Table 1 gives calculated values of density and volume per atom for 8 crystals of three elements. The calculations used PBE+U and were run in VASP. Mean atomic masses are fixed by the composition. They do not depend on the calculations.

```
crystal     structure  density (g/cm³)  volume per atom (Å³)  mean atomic mass (u)
LuNiBi   half-Heusler             11.4                 21.51                147.55
LuNiSb   half-Heusler              9.8                 20.17                118.47
Hf3TiO8         Pm-3m              9.3                 10.61                 59.28
PbTiO3           Amm2              7.8                 12.94                 60.61
YNiSb    half-Heusler              7.1                 20.98                 89.79
TlCuSe2         I-42d              6.6                 26.66                106.47
MgZn2O3          P3m1              4.9                 11.55                 33.84
ScCrO3            R3c              4.4                 10.98                 28.99
```

Where the mean atomic mass is higher, the density is usually higher as well. The trend does not hold for TlCuSe2 relative to Hf3TiO8. The mean atomic mass is higher for TlCuSe2 (106.47 u) than for Hf3TiO8 (59.28 u). The density of TlCuSe2 (6.6 g/cm³) is nonetheless lower than that of Hf3TiO8 (9.3 g/cm³). A heavier mean atomic mass raises density, and a larger volume per atom lowers it. For TlCuSe2 the second effect dominates, with 26.66 Å³ against 10.61 Å³ for Hf3TiO8. It is therefore less dense than Hf3TiO8. The 3 crystals that contain nickel have a mean density of 9.4 g/cm³. The remaining crystals average 6.6 g/cm³. Across the table, the density is highest for LuNiBi and lowest for ScCrO3. The two values are 11.4 g/cm³ and 4.4 g/cm³.